## Overview of the calculated electron affinity, minimum direct gap and ionisation energy of single layers

The table lists the calculated electron affinity, minimum direct gap and ionisation energy of 12 single layers. All values were obtained with LDA in SIESTA 5.4.2. All calculations were performed on structures previously relaxed with r2SCAN+rVV10.

```
crystal	electron affinity (eV)	minimum direct gap (eV)	ionisation energy (eV)
WTe2	3.88	1.1	4.962
GeBiSbTe4	4.32	1.0	5.162
WMoTe4	4.08	1.1	5.162
MoTe4Br	4.14	1.1	5.218
SnBiSbTe4	4.49	0.9	5.234
Ag2WSe4	4.22	1.4	5.365
Ge2Sb2Se5	4.91	0.8	5.519
Ge2Sb2S5	5.01	0.7	5.624
MoSe2	4.20	1.5	5.686
GeSnS3	3.86	1.9	5.739
Sc2Ge2Se5	5.18	1.0	6.166
Hf2TiS6	5.63	1.0	6.269
```

- The minimum direct gap is largest for GeSnS3 (1.9 eV) and smallest for Ge2Sb2S5 (0.7 eV).
- Where the minimum direct gap is larger, the electron affinity is mostly smaller.
- One deviation from the trend is found when MoSe2 is compared with WTe2: with a larger minimum direct gap (1.5 eV against 1.1 eV), MoSe2 nevertheless has an electron affinity that is larger (4.20 eV against 3.88 eV).
- The tendency is also not followed by Hf2TiS6 and Ge2Sb2Se5. A larger minimum direct gap is computed for Hf2TiS6 (1.0 eV) than for Ge2Sb2Se5 (0.8 eV), whereas the electron affinity of Hf2TiS6, 5.63 eV, is larger than that of Ge2Sb2Se5, 4.91 eV.
- The 4 crystals that contain antimony have a mean minimum direct gap of 0.8 eV, whereas the mean for the remaining crystals is 1.3 eV.